Density of states near the Fermi level and energy above the bulk across sheets that contain tellurium

Here are 6 sheets that contain tellurium with their density of states near the Fermi level and energy above the bulk. The values come from vdW-DF-C09 calculations run in SIESTA.

| crystal | form | DOS within 0.2 eV of the Fermi level (states/eV per atom) | energy above the bulk (J/m²) |
|---|---|---|---|
| NbTeS | 2 layers | 1.12 | 0.538 |
| NiSb2Te4 | single layer | 0.73 | 0.560 |
| CoTe2 | 3 layers | 0.63 | 0.929 |
| GaSbTeSe2 | single layer | 0.31 | 0.447 |
| ZrTeSe | 2 layers | 0.22 | 0.448 |
| HfTeS | 3 layers | 0.21 | 0.417 |

At the top end for density of states near the Fermi level is NbTeS with 1.12 states/eV per atom. At the bottom is HfTeS with 0.21 states/eV per atom. There is a general tendency for the energy above the bulk to be higher where the density of states near the Fermi level is higher, with some exceptions. One exception is NbTeS compared with CoTe2: the density of states near the Fermi level of NbTeS is higher (1.12 states/eV per atom against 0.63 states/eV per atom), but its energy above the bulk is lower, at 0.538 J/m² against 0.929 J/m².